### Calculated band gap, electron affinity and ionisation energy of films that contain chlorine

This table gives calculated band gap, electron affinity and ionisation energy for 13 films that contain chlorine. The method is PBE0@PBE, and the program is GPAW. The structures used here come from an earlier relaxation with r2SCAN.

```
crystal           crystal structure    film  band gap (eV)  electron affinity (eV)  ionisation energy (eV)
Ba2TlPCl2(11-20)              P-6m2   6.6 Å           1.49                    1.92                   3.410
Cs2TeCl6(111)                 Fm-3m   6.0 Å           4.31                    2.60                   6.903
KCl(110)                  CsCl type   7.9 Å           6.16                    0.76                   6.922
AgCl(001)                 rock salt  10.9 Å           3.36                    3.78                   7.137
RbK2Cl3(010)                   Immm   6.4 Å           6.79                    0.73                   7.519
Li3ICl2(110)                 I4/mmm   8.2 Å           6.58                    1.01                   7.591
BaClF(100)                   P4/nmm   8.7 Å           7.02                    0.69                   7.710
Na3BrCl2(110)                I4/mmm  11.4 Å           6.66                    1.18                   7.841
KClO3(010)                   P2_1/m   8.4 Å           7.46                    0.64                   8.092
NaCl(001)                 rock salt   8.4 Å           7.12                    1.01                   8.124
Rb2SnCl6(111)                 Fm-3m  17.5 Å           4.77                    3.51                   8.274
CsClO4(001)                   F-43m  12.1 Å           8.07                    0.68                   8.746
BaCl2(001)                     Pnma   4.7 Å           7.82                    1.35                   9.162
```

Of all entries, AgCl(001) shows the largest electron affinity and KClO3(010) the smallest electron affinity. There is a tendency for the electron affinity to be smaller in crystals whose band gap is larger. Compare BaCl2(001) with KCl(110): a larger band gap for BaCl2(001) (7.82 eV against 6.16 eV) comes with a larger electron affinity (1.35 eV against 0.76 eV). The 3 crystals that contain potassium have a mean electron affinity of 0.71 eV, the others one of 1.77 eV.